The following table gives calculated formation energy and maximum atomic spin moment for 11 crystals of space group P-1. The calculations used PBE+U and were carried out in VASP. The mean atomic mass is listed for reference only. It is taken from the formula and was not calculated.

| crystal | mean atomic mass (u) | formation energy (eV/atom) | max. spin moment of an atom (μB) |
|---|---|---|---|
| Cs6FeGe2O8 | 66 | -1.93 | 3.7 |
| Cs4CoGe2O7 | 61 | -1.94 | 2.7 |
| Cs2K2Co3O5 | 50 | -1.34 | 2.6 |
| Na2CoRe2O8 | 47 | -1.91 | 2.5 |
| MnAgAsO4 | 43 | -1.58 | 4.6 |
| Na2CoAgO3 | 37 | -1.24 | 3.0 |
| Na2CrAgO3 | 36 | -1.52 | 3.0 |
| BaFe2P2O8 | 34 | -2.65 | 3.7 |
| NaCoMo2O8 | 33 | -1.92 | 3.1 |
| KMnSe2O8 | 32 | -1.52 | 3.9 |
| Li5V8O16 | 24 | -2.46 | 1.9 |

In this table, maximum atomic spin moment and formation energy show no clear relation to each other. The maximum atomic spin moment spans a range from 1.9 μB for Li5V8O16 up to 4.6 μB for MnAgAsO4. The 5 crystals that contain cobalt have a mean maximum atomic spin moment of 2.8 μB. The others average 3.5 μB.